Computed Poisson's ratio, density of states near the Fermi level and elastic constant C11 for crystals of three elements

In the unnamed code, with r2SCAN, the Poisson's ratio, density of states near the Fermi level and elastic constant C11 were calculated for 8 crystals of three elements, and the table reports the results.

\begin{tabular}{lrrrr}
\hline
crystal & structure & Poisson's ratio & DOS within 0.2 eV of the Fermi level (states/eV per atom) & C11 (GPa) \\
\hline
HfTiN2 & P4/mmm & 0.23 & 0.40 & 517.5 \\
Al2RhOs & Heusler & 0.25 & 0.27 & 415.9 \\
TiAlIr2 & P4/mmm & 0.29 & 0.35 & 384.3 \\
Ti2Pb2O5 & P4/mmm & 0.29 & 0.30 & 286.4 \\
Li2GaPt & F-43m & 0.32 & 0.32 & 111.5 \\
LaCd2Ge2 & P-3m1 & 0.33 & 0.47 & 107.3 \\
GaInSe3 & R32 & 0.37 & 0.12 & 109.3 \\
MnNi2Ge & Heusler & 0.40 & 0.54 & 181.8 \\
\hline
\end{tabular}

Of all entries, HfTiN2 shows the highest elastic constant C11 and LaCd2Ge2 the lowest, with 517.5 GPa and 107.3 GPa respectively. Crystals with a higher Poisson's ratio mostly have a lower elastic constant C11. With a Poisson's ratio of 0.40, MnNi2Ge exceeds LaCd2Ge2 (0.33) in this respect, yet the elastic constant C11 of MnNi2Ge, 181.8 GPa, is higher than that of LaCd2Ge2, 107.3 GPa. Of the entries, 3 contain titanium, and their mean elastic constant C11 is 396.1 GPa, compared with 185.2 GPa for the remaining crystals.